## A table of crystals of space group I4mm with their elastic constant C13, shear modulus and elastic constant C12

For 7 crystals of space group I4mm, the table gives the elastic constant C13, shear modulus and elastic constant C12. These are calculated values, obtained with PET-MAD-S 1.6 in UPET 0.3.1.

```
crystal     C13 (GPa)  shear modulus (GPa)  C12 (GPa)
HfTi2CN2           96               165.42     196.76
Zr3Hf3TiN7         82               132.45     200.80
HfNbVN3           120               118.58     248.83
Ti3W2MoSi3        112                69.16     117.71
ScIrSi3           106                36.20     117.09
SrAgSi3            52                31.13      61.44
Ba4BiSb            14                16.72       8.54
```

The elastic constant C13 is highest for HfNbVN3, at 120 GPa, and lowest for Ba4BiSb, at 14 GPa. Crystals with a higher elastic constant C13 mostly have a higher elastic constant C12 as well. One exception: Ti3W2MoSi3 has a higher elastic constant C13 than Zr3Hf3TiN7 (112 GPa against 82 GPa), while its elastic constant C12 is lower (117.71 GPa against 200.80 GPa). Some of these crystals exist only on paper, and calculations like these do not show which of them can be made.